## Copper vacancies: outward shift of the neighbours and maximum shift of a host atom

The data set covers 9 copper vacancies. For each of them it gives the outward shift of the neighbours and maximum shift of a host atom, calculated with PBEsol using the unnamed code.

```
crystal     crystal structure                                                 defect  mean outward shift of neighbours (Å)  max. shift of a host atom (Å)
CdCuAsBr                    –                    Cu vacancy, sheet, cell of 35 atoms                                 -0.65                           0.65
CuPd7                   Fm-3m                           Cu vacancy, cell of 31 atoms                                 -0.01                           0.01
Al3Cu2                   C2/m                           Cu vacancy, cell of 34 atoms                                 -0.02                           0.16
Cu                        fcc                           Cu vacancy, cell of 26 atoms                                 -0.02                           0.02
NiCu                     R-3m                           Cu vacancy, cell of 31 atoms                                 -0.03                           0.05
Cu2Sb                  P4/nmm            Cu vacancy (12-fold site), cell of 23 atoms                                 -0.04                           0.12
Cu3AsS4                 P-43m                           Cu vacancy, cell of 31 atoms                                 -0.06                           0.12
GaCuHg2Se4              I-42m                           Cu vacancy, cell of 31 atoms                                 -0.11                           0.12
Ni2Cu7                  P-31m  Cu vacancy (next to 10 Cu and 2 Ni), cell of 26 atoms                                 -0.02                           0.04
```

Sorting by outward shift of the neighbours brings out a trend: the maximum shift of a host atom is mostly smaller where the outward shift of the neighbours is larger, even if not in every case. For the Cu vacancy in Al3Cu2 and the Cu vacancy in NiCu the tendency is reversed: outward shift of the neighbours -0.02 Å against -0.03 Å, maximum shift of a host atom 0.16 Å against 0.05 Å, so the Cu vacancy in Al3Cu2 has the larger outward shift of the neighbours but the larger maximum shift of a host atom.